Below are static permittivity, mean nearest-neighbour distance, density and refractive index of 6 crystals of four elements. We calculated them with the unnamed code at the r2SCAN level.

```
crystal            static relative permittivity  mean nearest-neighbour distance (Å)  density (g/cm³)  long-wavelength refractive index
Ac2PH2Br (P-3m1)                          15.26                                 2.72             6.96                               2.5
Sr2ZrPdO6 (Fm-3m)                         29.38                                 2.15             5.98                               2.4
MgZn3Se2S2 (C2)                            8.39                                 2.38             4.19                               2.3
Sr2NbGaO6 (Fm-3m)                         34.38                                 2.14             5.86                               2.1
Zr2SiGeO8 (I-4m2)                         13.85                                 1.76             5.00                               2.0
SiBPN4 (R3)                                6.39                                 1.49             2.55                               1.9
```

Where the refractive index is higher, the density is usually higher too. An example against the trend: MgZn3Se2S2 has a refractive index of 2.3, Sr2NbGaO6 one of 2.1. The density of MgZn3Se2S2 is 4.19 g/cm³, which is lower than 5.86 g/cm³ for Sr2NbGaO6.